## Computed values of maximum zone-centre phonon frequency without LO shift, bulk modulus and Debye temperature for crystals of space group P4mm that contain silver

For this report, the maximum zone-centre phonon frequency without LO shift, bulk modulus and Debye temperature of 9 crystals of space group P4mm that contain silver were calculated with PET-OMat-S using UPET, and the results are collected in the following table.

| crystal | max. phonon at Γ, no LO shift (cm⁻¹) | bulk modulus (GPa) | elastic Debye temperature (K) |
|---|---|---|---|
| NaYInAg | 156.9 | 19.13 | 164.05 |
| Fe2Co3Ag3 | 233.5 | 121.68 | 300.74 |
| CuAgIrRu | 237.0 | 172.41 | 342.50 |
| Co2NiAg | 250.6 | 148.34 | 359.20 |
| TiAgRuW | 253.9 | 147.07 | 303.11 |
| TiCoAg2 | 255.3 | 105.78 | 271.73 |
| Ti2CuAg | 294.4 | 116.87 | 351.70 |
| Al3FeNi3Ag | 344.8 | 148.97 | 428.55 |
| Al3NiAgIr | 372.2 | 143.27 | 360.84 |

Crystals with a higher Debye temperature tend to have a higher bulk modulus as well, although this is a general tendency and not a strict rule. When Al3NiAgIr and CuAgIrRu are compared, the tendency is reversed: Al3NiAgIr has the higher Debye temperature, 360.84 K against 342.50 K, yet its bulk modulus is lower, 143.27 GPa against 172.41 GPa. The crystals Ti2CuAg and TiAgRuW break the pattern as well, since Ti2CuAg combines the higher Debye temperature of the two (351.70 K vs. 303.11 K) with a lower bulk modulus (116.87 GPa vs. 147.07 GPa). At 172.41 GPa, the bulk modulus of CuAgIrRu is the highest in the table, whereas NaYInAg has the lowest bulk modulus, with 19.13 GPa.